The table lists the elastic constant C44 and transverse speed of sound of 13 crystals that contain silver, as calculated with PET-MAD-S 1.6 in UPET.

```
crystal     structure  C44 (GPa)  transverse speed of sound (km/s)
YAgGe           P-62m      57.55                             2.611
Cu2AgPSe4       I-42m      25.80                             1.944
Sr2Ag2PbAs      P-6m2      24.55                             1.859
Sr2Ag2BiAs      P-6m2      23.81                             2.000
SrCuAgSi          R3m      22.22                             2.314
Ca2AgSb       Heusler      20.60                             2.148
NaAgAs       P6_3/mmc      20.09                             1.931
CdAg2SiSe4        I-4      15.69                             1.502
NaAgBr2          P3m1      13.38                             1.588
Cs2AgAsCl6      Fm-3m      13.07                             1.872
Cs2AgAsCl6     P4/mmm      10.85                             1.896
InAgCl2          R-3m      10.38                             1.005
Cs2LaAgCl6      Fm-3m       7.15                             1.555
```

In most cases, the transverse speed of sound is higher where the elastic constant C44 is higher. The tendency is not followed by Cu2AgPSe4 and SrCuAgSi. Although the elastic constant C44 of Cu2AgPSe4 is higher (25.80 GPa against 22.22 GPa), its transverse speed of sound is lower than that of SrCuAgSi (1.944 km/s against 2.314 km/s). With 2.611 km/s, the transverse speed of sound of YAgGe is the highest in the table. That of InAgCl2, 1.005 km/s, is the lowest.